### Summary: volume per atom, effective hole mass and band gap of crystals that contain tellurium

The table lists the volume per atom, effective hole mass and band gap of 18 crystals that contain tellurium, which I calculated with PBE+D3(BJ) in VASP. I expect the PBE+D3(BJ) band gaps to be somewhat small, since they are usually below measured ones.

```
crystal        structure  volume per atom (Å³)  hole mass (mₑ)  band gap (eV)
Bi2Sb2Te4SeS          Cm                 30.14            0.10           0.30
Ga6In2Te3Se5        P3m1                 27.73            0.12           0.33
TeSe11                C2                 24.99            0.19           0.34
GaIn3TeSe2S         P31m                 29.23            0.16           0.38
In6TeSe3S2            Cm                 29.40            0.17           0.47
ScBi2SbTe4Se2         Pm                 30.23            0.18           0.55
Ga4TeSe3              Cm                 25.87            0.18           0.55
MoTeSe            P6_3mc                 21.79            1.08           0.55
Mo2TeS3           Pmn2_1                 19.00            0.91           0.59
Mo4Te3SeS4            Pm                 20.56            1.28           0.65
Al3GaTe2SeS         P3m1                 26.45            0.28           0.69
WTeS                C2/m                 21.05            1.06           0.71
Mo3Te2Se3S            Cm                 21.07            1.16           0.74
Al2TeSe            P-6m2                 27.49            0.33           0.84
W3MoTeS7              Cm                 18.37            0.76           0.85
Al8Te2Se5S            Pm                 25.80            0.41           0.99
BaTe           rock salt                 42.29            0.39           1.57
Li2TeO3             C2/c                 12.94            2.36           3.30
```

Most crystals with a larger effective hole mass have a smaller volume per atom. BaTe and Ga6In2Te3Se5 go against this. BaTe has the larger effective hole mass of the two (0.39 mₑ against 0.12 mₑ), but its volume per atom of 42.29 Å³ is larger than the 27.73 Å³ of Ga6In2Te3Se5. Split by whether they contain selenium, the crystals give mean effective hole masses of 0.43 mₑ (the 13 that do) and 1.10 mₑ (the rest).